Using FLEUR with LDA, we obtained the densities of states near the Fermi level of 10 crystals of space group R-3m, listed in the table below. Structures used here come from earlier relaxations with PBEsol. The mean atomic mass listed here is derived from the formula rather than calculated.

| crystal | mean atomic mass (u) | DOS within 0.2 eV of the Fermi level (states/eV per atom) |
|---|---|---|
| Lu2BiSb | 170.17 | 0.16 |
| TiW4 | 156.65 | 0.43 |
| Ni4CuAgSn2 | 80.45 | 0.52 |
| Al4NiRu | 44.62 | 0.55 |
| Ni3Sn2S2 | 68.23 | 0.51 |
| Ti2VMn4W | 68.78 | 0.64 |
| NiRuGe4 | 75.05 | 0.50 |
| Lu2BiAs | 158.46 | 0.19 |
| Lu2BiP | 147.47 | 0.34 |
| La2Au4HgGe | 167.37 | 0.45 |

The table shows a tendency for the mean atomic mass to drop as the density of states near the Fermi level rises. An exception appears between La2Au4HgGe (density of states near the Fermi level 0.45 states/eV per atom, mean atomic mass 167.37 u) and Lu2BiP (density of states near the Fermi level 0.34 states/eV per atom, mean atomic mass 147.47 u). The density of states near the Fermi level is higher for La2Au4HgGe, but its mean atomic mass is higher. The 3 crystals that contain bismuth have a mean density of states near the Fermi level of 0.23 states/eV per atom, the others one of 0.51 states/eV per atom. Along Lu2BiP 0.34 states/eV per atom, Lu2BiAs 0.19 states/eV per atom, Lu2BiSb 0.16 states/eV per atom, where a single element moves down its group, the density of states near the Fermi level falls steadily. The density of states near the Fermi level spans from 0.16 states/eV per atom for Lu2BiSb to 0.64 states/eV per atom for Ti2VMn4W.